Films that contain potassium: surface energy, mean nearest-neighbour distance and work function

The table below gives the surface energy, mean nearest-neighbour distance and work function of 9 films that contain potassium, which I calculated with PBEsol in GPAW 26.7.0.

| crystal | crystal structure | film | surface energy (J/m²) | mean nearest-neighbour distance (Å) | work function (eV) |
|---|---|---|---|---|---|
| K2Sn2TeC(11-20) | P3m1 | 5.7 Å | 0.09 | 2.6313 | 2.1 |
| KCrS2(11-20) | R-3m | 5.4 Å | 0.60 | 2.4691 | 3.2 |
| KFeCl3(001) | Pnma | 21.3 Å | 0.25 | 2.5392 | 4.1 |
| KSnAs(10-10) | P6_3mc | 10.7 Å | 0.60 | 2.8655 | 3.1 |
| KPtS6I(11-20) | P312 | 9.2 Å | 0.14 | 2.3603 | 5.2 |
| KVSe2(001) | C2/c | 10.4 Å | 0.76 | 2.5432 | 3.9 |
| KGa2In2(100) | I4/mmm | 11.5 Å | 0.56 | 2.8461 | 3.6 |
| KLiNb2Se4(11-20) | P-3m1 | 3.5 Å | 0.92 | 2.6164 | 3.8 |
| KCo2SbAs(100) | I4mm | 3.8 Å | 1.07 | 2.5223 | 4.3 |

I see a general tendency for the mean nearest-neighbour distance to decrease as the work function increases. KVSe2(001) and KCrS2(11-20) go against this: KVSe2(001) has the larger work function of the two (3.9 eV against 3.2 eV), yet its mean nearest-neighbour distance is larger (2.5432 Å against 2.4691 Å). I find the largest value of work function for KPtS6I(11-20), 5.2 eV, and the smallest for K2Sn2TeC(11-20), 2.1 eV.